Using LDA as implemented in Quantum ESPRESSO 7.5, the volume per atom, band gap and density of 10 crystals that contain strontium were calculated. The results are shown below.

| crystal | structure | volume per atom (Å³) | band gap (eV) | density (g/cm³) |
|---|---|---|---|---|
| SrAs | P-62m | 28.9 | 0.00 | 4.67 |
| Sr2RuPbO6 | I4/m | 13.2 | 0.00 | 7.31 |
| SrRhAs | P6_3/mmc | 21.9 | 0.00 | 6.71 |
| SrAlAg2Sb | I4mm | 22.2 | 0.00 | 6.78 |
| BaSrPb2O6 | Fm-3m | 15.0 | 0.00 | 8.17 |
| Sr2BrN | R-3m | 22.8 | 1.73 | 4.90 |
| Ba2SrCaTi4O12 | I4/mmm | 11.7 | 1.85 | 5.58 |
| SrO | zinc blende | 20.5 | 2.44 | 4.19 |
| Sr2HfTiO6 | Amm2 | 12.6 | 2.59 | 6.56 |
| SrCaO2 | P4/mmm | 14.8 | 3.13 | 4.49 |

Among the 6 crystals that contain oxygen, the band gap averages 1.67 eV, while the others average 0.43 eV. As a rule, though with some exceptions, the crystals with the higher densities have the smaller band gaps. Not every pair follows the pattern. For Sr2HfTiO6 and SrAs, the densities are 6.56 g/cm³ and 4.67 g/cm³, so Sr2HfTiO6 has the higher density, yet the band gaps are 2.59 eV and 0.00 eV, and the band gap of Sr2HfTiO6 is the larger one.